The table below holds the longitudinal speed of sound, volume per atom and transverse speed of sound of 9 crystals that contain arsenic. All values were calculated with PET-OMAD-S in UPET.

| crystal | structure | longitudinal speed of sound (km/s) | volume per atom (Å³) | transverse speed of sound (km/s) |
|---|---|---|---|---|
| Nb2SiAs | P6_3/mmc | 5.933 | 17.19 | 3.218 |
| PdAs2 | Pa-3 | 4.934 | 17.94 | 2.638 |
| Ga4AsP3 | P-43m | 5.375 | 20.72 | 3.056 |
| AlGa2SbAs2 | Pmn2_1 | 4.638 | 24.60 | 2.669 |
| AlGaSbAs | P3m1 | 4.431 | 25.61 | 2.465 |
| Al2SbAs | P-4m2 | 5.022 | 25.90 | 2.854 |
| Al3In2SbAs4 | Cm | 4.534 | 26.06 | 2.479 |
| GaIn3As4 | P-4m2 | 3.985 | 26.83 | 2.154 |
| In4As3P | I-42m | 4.113 | 27.51 | 2.232 |

Where the longitudinal speed of sound is higher, the volume per atom is mostly smaller. The tendency does not hold for Al2SbAs and AlGa2SbAs2: the longitudinal speed of sound of Al2SbAs is higher (5.022 km/s against 4.638 km/s), but its volume per atom, 25.90 Å³, is larger than that of AlGa2SbAs2, 24.60 Å³. The volume per atom ranges from 17.19 Å³ for Nb2SiAs to 27.51 Å³ for In4As3P.